Table of density and mean nearest-neighbour distance for crystals that contain carbon

Listed below are 8 crystals that contain carbon. For each, the density and mean nearest-neighbour distance were obtained by calculation with r2SCAN in VASP.

| crystal | density (g/cm³) | mean nearest-neighbour distance (Å) |
|---|---|---|
| B13C2 (R-3m) | 2.45 | 1.6348 |
| CO2 (P3_121) | 3.40 | 1.3937 |
| MnZnC2O6 (R-3) | 4.07 | 1.4623 |
| V2PC (P6_3/mmc) | 5.45 | 2.1547 |
| TiRuMo2C2 (Imm2) | 8.32 | 2.0463 |
| Ru2Mo2As3C (P3m1) | 9.22 | 2.4009 |
| ZrTa2C3 (C2/m) | 11.57 | 2.2479 |
| HfTaC2 (Pm) | 13.58 | 2.2556 |

Of all crystals listed, Ru2Mo2As3C has the largest mean nearest-neighbour distance (2.4009 Å) and CO2 the smallest (1.3937 Å). A higher density goes, as a rule, with a larger mean nearest-neighbour distance. A counterexample is provided by CO2 and B13C2. The density is 3.40 g/cm³ for CO2 and 2.45 g/cm³ for B13C2, so that of CO2 is higher. The mean nearest-neighbour distance is 1.3937 Å for CO2 and 1.6348 Å for B13C2, so that of CO2 is smaller.